## Mean nearest-neighbour distance, surface energy and density of states near the Fermi level computed for films that contain molybdenum

Table 1 gives calculated values of mean nearest-neighbour distance, surface energy and density of states near the Fermi level for 19 films that contain molybdenum. The calculations used PBEsol and were run in VASP.

| crystal | crystal structure | film | mean nearest-neighbour distance (Å) | surface energy (J/m²) | DOS within 0.2 eV of the Fermi level (states/eV per atom) |
|---|---|---|---|---|---|
| FeMo2(11-20) | CdI2 type | 10.9 Å | 2.5754 | 2.842 | 0.851 |
| WMoB4(11-20) | R3m | 4.5 Å | 1.8874 | 3.279 | 0.255 |
| TiMo(010) | Cmmm | 4.6 Å | 2.6166 | 2.479 | 1.229 |
| V2RuMo(110) | Heusler | 4.2 Å | 2.4231 | 2.955 | 1.051 |
| CrMoCN(11-20) | P3m1 | 7.0 Å | 1.9524 | 2.804 | 0.540 |
| TaMoC2(11-20) | P-6m2 | 5.9 Å | 2.0739 | 3.325 | 0.686 |
| WMoSi3Ge(110) | P4mm | 6.8 Å | 2.5307 | 2.322 | 0.666 |
| W2Mo3(100) | C2/m | 6.4 Å | 2.6029 | 3.501 | 1.043 |
| TaMoN2(100) | Imm2 | 5.8 Å | 2.0557 | 2.776 | 0.531 |
| Ti2Mo2CN3(100) | Imm2 | 5.7 Å | 2.0150 | 2.631 | 0.388 |
| WMo2Si6(001) | Immm | 19.2 Å | 2.5699 | 2.921 | 0.333 |
| NbMo2(010) | Fmmm | 4.5 Å | 2.5765 | 2.825 | 1.050 |
| Pd8Mo(110) | I4/mmm | 17.4 Å | 2.6736 | 1.760 | 0.910 |
| Mo2N(10-11) | R-3m | 4.9 Å | 2.0483 | 2.423 | 0.666 |
| NbMo(100) | Cmmm | 9.6 Å | 2.6797 | 3.394 | 1.268 |
| TiMoN2(11-20) | P-6m2 | 5.2 Å | 1.9635 | 1.650 | 0.677 |
| NbMoAs2(11-20) | P-6m2 | 9.5 Å | 2.5198 | 1.426 | 0.750 |
| MoAs2(100) | C2/m | 11.8 Å | 2.5434 | 1.345 | 0.586 |
| Nb3Mo4(110) | C2/m | 8.7 Å | 2.6089 | 3.065 | 0.801 |

In most cases, a larger mean nearest-neighbour distance goes with a higher density of states near the Fermi level. WMo2Si6(001) runs against this tendency when compared with TiMoN2(11-20). Its mean nearest-neighbour distance is larger, with 2.5699 Å as opposed to 1.9635 Å. Its density of states near the Fermi level, however, is lower, with 0.333 states/eV per atom as opposed to 0.677 states/eV per atom.